Data brief: work function and density of states near the Fermi level of films that contain boron

For each of 8 films that contain boron, the table gives the work function and density of states near the Fermi level as calculated with LDA in SIESTA 5.4.2. The geometries used were relaxed with PBE in advance.

| crystal | crystal structure | film | work function (eV) | DOS within 0.2 eV of the Fermi level (states/eV per atom) |
|---|---|---|---|---|
| Mo3B2(100) | P4/mbm | 6.0 Å | 4.47 | 0.5 |
| CoNi3B2(110) | Fmm2 | 7.3 Å | 4.88 | 1.0 |
| TiNbB2(010) | Amm2 | 8.2 Å | 3.70 | 0.7 |
| Co2B(101) | I4/mcm | 8.1 Å | 4.76 | 1.3 |
| CoNiB(010) | Ima2 | 9.9 Å | 4.21 | 1.0 |
| Ni2B(101) | I4/mcm | 6.5 Å | 4.88 | 0.7 |
| MnB(001) | Pnma | 6.2 Å | 4.86 | 0.8 |
| FeCoNi2B2(110) | Fmm2 | 5.4 Å | 4.65 | 1.0 |

No clear link between the density of states near the Fermi level and the work function appears in these data.